We start with a table of 6 films that contain iodine. Its columns show the electron affinity, ionisation energy and band gap, each calculated with VASP 6.6.1 at the r2SCAN+D4 level. Note for beginners: the structures were not relaxed with the same method. That step was done beforehand with PBEsol.

```
crystal       crystal structure                     film  electron affinity (eV)  ionisation energy (eV)  band gap (eV)
Cs2KI3(001)                   –  10 Å, Cs at the surface                    0.56                     5.0           4.41
RbI(110)              CsCl type                   18.5 Å                    1.19                     5.2           3.99
Rb2KI3(001)                   –  10 Å, Rb at the surface                    0.97                     5.7           4.72
KI(001)                       –   10 Å, K at the surface                    1.19                     6.0           4.76
KNa2I3(001)                   –  10 Å, Na at the surface                    2.15                     6.4           4.26
Ba2ICl3(001)                  –    9 Å, I at the surface                    1.94                     6.7           4.79
```

There is a tendency here: the larger the electron affinity, the higher the ionisation energy. It does not hold for every pair. Not every pair follows this. The ionisation energy of RbI(110) (5.2 eV) is lower than that of Rb2KI3(001) (5.7 eV), even though RbI(110) has a larger electron affinity, 1.19 eV against 0.97 eV. Of the crystals in the table, Ba2ICl3(001) has the highest ionisation energy, at 6.7 eV, and Cs2KI3(001) has the lowest, at 5.0 eV.